The values in the table are the work function and density of states near the Fermi level of 8 films with (001) faces, each calculated with PBEsol in Quantum ESPRESSO.

| crystal | crystal structure | film | work function (eV) | DOS within 0.2 eV of the Fermi level (states/eV per atom) |
|---|---|---|---|---|
| Zr4SN4O(001) | – | 8 Å, S at the surface | 4.718 | 0.088 |
| LiTiO2(001) | – | 8 Å, Ti at the surface | 2.414 | 0.233 |
| NiSi(001) | Pnma | 13.8 Å | 4.487 | 0.403 |
| Nb2CN(001) | Pmmn | 12.5 Å | 3.499 | 0.449 |
| Fe3NiSi4(001) | – | 9 Å, Ni at the surface | 4.702 | 0.536 |
| W11Mo2(001) | – | 8 Å, Mo at the surface | 4.355 | 0.820 |
| WMo(001) | P2_1/m | 5.1 Å | 4.384 | 1.083 |
| Co(001) | – | 14 Å, Co at the surface | 4.779 | 1.134 |

In this table, the work function and the density of states near the Fermi level showed no clear relation to each other. Although the work function of Fe3NiSi4(001) (4.702 eV) was close to that of Co(001) (4.779 eV), their densities of states near the Fermi level differed markedly, at 0.536 states/eV per atom and 1.134 states/eV per atom.